### Table of mean nearest-neighbour distance and formation energy for crystals of space group Cmmm

The table lists the mean nearest-neighbour distance and formation energy of 12 crystals of space group Cmmm, calculated with PBE in VASP 6.6.1.

```
crystal    mean nearest-neighbour distance (Å)  formation energy (eV/atom)
Hf2Ag                                    3.019                       0.113
ZrHf                                     3.098                       0.103
LaSc3N4                                  2.323                      -1.583
NbMoSe4                                  2.536                      -0.437
HfSiN                                    2.119                      -0.298
HfTiTa2O8                                2.035                      -2.951
Ta4CN3                                   2.189                      -0.827
Ta5CrC6                                  2.184                      -0.512
SiPb3O8                                  1.970                      -1.173
TaNbGa6                                  2.706                      -0.233
BaEuAl8                                  2.804                      -0.259
Ta3V                                     2.719                       0.045
```

Of all entries, ZrHf has the largest mean nearest-neighbour distance (3.098 Å) and SiPb3O8 the smallest mean nearest-neighbour distance (1.970 Å). Compared pair by pair, the crystal whose formation energy is higher usually has the larger mean nearest-neighbour distance too. HfSiN and LaSc3N4 go against this tendency. HfSiN has the higher formation energy (-0.298 eV/atom against -1.583 eV/atom), yet its mean nearest-neighbour distance is smaller: 2.119 Å against 2.323 Å.